Calculations with LDA in Quantum ESPRESSO give the ionisation energy, layer spacing, electron affinity and minimum direct gap shown here. The set holds 6 sheets that contain selenium.

| crystal | form | ionisation energy (eV) | layer spacing (Å) | electron affinity (eV) | minimum direct gap (eV) |
|---|---|---|---|---|---|
| InSe | 3 layers | 5.6 | 8.143 | 4.860 | 0.817 |
| SnSe2 | parallel, Se over a deeper Se | 6.1 | 5.807 | 5.521 | 0.843 |
| PtSe2 | parallel, Se over Se | 5.6 | 6.193 | 4.735 | 1.001 |
| ZrSeS | turned 180°, S over S | 5.9 | 5.909 | 5.483 | 1.107 |
| MoSe2 | 2 layers | 5.3 | 6.357 | 4.213 | 1.588 |
| WSe2 | turned 180°, Se over a hollow | 5.3 | 6.565 | 3.874 | 1.724 |

Look at ionisation energy and layer spacing side by side. A higher ionisation energy usually comes with a smaller layer spacing. One exception is InSe compared with MoSe2. The ionisation energy of InSe is higher (5.6 eV against 5.3 eV). Its layer spacing, 8.143 Å, is still larger than the 6.357 Å of MoSe2. Layer spacing spans from 5.807 Å for SnSe2 to 8.143 Å for InSe. So InSe has the largest layer spacing and SnSe2 the smallest layer spacing.